**Computed net spin moment per atom, mean nearest-neighbour distance and density of crystals that contain zinc**

This table holds calculated values, not measured ones: the net spin moment per atom, mean nearest-neighbour distance and density of 6 crystals that contain zinc, obtained with PBEsol in GPAW 26.7.0.

| crystal | structure | net moment per atom (μB) | mean nearest-neighbour distance (Å) | density (g/cm³) |
|---|---|---|---|---|
| MnZnO2 | P-6m2 | 1.23 | 2.06 | 5.28 |
| MnZnSe2 | P3m1 | 1.25 | 2.46 | 4.92 |
| VZn2Ge | P4/mmm | 0.17 | 2.63 | 7.67 |
| Mn3Zn2Ag | Cmmm | 1.60 | 2.65 | 8.11 |
| ZnCoCu4Pb2Se8 | Amm2 | 0.09 | 2.40 | 6.47 |
| MnZn6 | Cmmm | 0.37 | 2.57 | 7.35 |

The density ranges from 4.92 g/cm³ for MnZnSe2 to 8.11 g/cm³ for Mn3Zn2Ag. Crystals with a higher density mostly have a larger mean nearest-neighbour distance as well. MnZnO2 and MnZnSe2 go against this: with 5.28 g/cm³ against 4.92 g/cm³, MnZnO2 has the higher density, while its mean nearest-neighbour distance (2.06 Å) is smaller than that of MnZnSe2 (2.46 Å).